### Computed elastic constant C11, bulk modulus and elastic constant C44 of crystals of space group P-43m

The table below lists the elastic constant C11, bulk modulus and elastic constant C44 of 10 crystals of space group P-43m. All values were calculated with PET-OMat-S in UPET 0.3.1.

```
crystal	C11 (GPa)	bulk modulus (GPa)	C44 (GPa)
Y3BePS4	97	71	38
CrReO4	44	30	29
Zn3Cu3P4	115	89	32
Al4SbAs3	95	62	46
Sn3As4	66	37	33
Al3BN4	368	219	212
Ga4SbAs3	87	54	44
Ta3SiC4	251	199	70
Zn4SeS3	93	66	44
Li3CrS4	28	12	2
```

Crystals with a higher elastic constant C11 tended to have a higher bulk modulus as well. An exception to this was Al4SbAs3: its elastic constant C11 (95 GPa) was higher than that of Zn4SeS3 (93 GPa), but its bulk modulus (62 GPa) was lower than that of Zn4SeS3 (66 GPa). The highest elastic constant C11 in the table was found for Al3BN4, at 368 GPa, while the lowest elastic constant C11 was that of Li3CrS4, at 28 GPa.